**Calculated maximum atomic spin moment and maximum gap near the Fermi level of point defects in crystals that contain nitrogen**

The data set covers 8 point defects in crystals that contain nitrogen. For each of them it gives the maximum atomic spin moment and maximum gap near the Fermi level, calculated with HISS using the unnamed plane-wave code. The geometries come from an earlier relaxation with HSE06.

```json
[
  {"crystal": "MgSiN2", "crystal structure": "Pna2_1", "defect": "6.25% Se", "max. spin moment of an atom (μB)": 0.089, "max. gap near the Fermi level (eV)": 3.06},
  {"crystal": "GaN", "crystal structure": "zinc blende", "defect": "Se-doped, cell of 32 atoms", "max. spin moment of an atom (μB)": 0.501, "max. gap near the Fermi level (eV)": 1.77},
  {"crystal": "Si3N4", "crystal structure": "P31c", "defect": "Li-doped, cell of 56 atoms", "max. spin moment of an atom (μB)": 0.617, "max. gap near the Fermi level (eV)": 3.89},
  {"crystal": "Si2N2O", "crystal structure": "Cmc2_1", "defect": "Mn-doped, cell of 40 atoms", "max. spin moment of an atom (μB)": 2.658, "max. gap near the Fermi level (eV)": 2.99},
  {"crystal": "PdN2O6", "crystal structure": "–", "defect": "N vacancy, sheet, cell of 35 atoms", "max. spin moment of an atom (μB)": 0.353, "max. gap near the Fermi level (eV)": 4.00},
  {"crystal": "TaNO", "crystal structure": "C2/m", "defect": "Ir-doped, cell of 36 atoms", "max. spin moment of an atom (μB)": 0.808, "max. gap near the Fermi level (eV)": 2.35},
  {"crystal": "ZrZnN2", "crystal structure": "P3m1", "defect": "Si-doped, cell of 36 atoms", "max. spin moment of an atom (μB)": 0.297, "max. gap near the Fermi level (eV)": 1.36},
  {"crystal": "ZnN6", "crystal structure": "C2", "defect": "N vacancy (site 8 of 8), cell of 41 atoms", "max. spin moment of an atom (μB)": 0.220, "max. gap near the Fermi level (eV)": 3.29}
]
```

The largest maximum atomic spin moment in the table belongs to Mn-doped Si2N2O, at 2.658 μB, and the smallest to MgSiN2 with 6.25% Se, at 0.089 μB. No clear connection between maximum gap near the Fermi level and maximum atomic spin moment can be seen in these data. Averaged over the 3 crystals that contain oxygen, the maximum atomic spin moment is 1.273 μB, against 0.345 μB for the rest.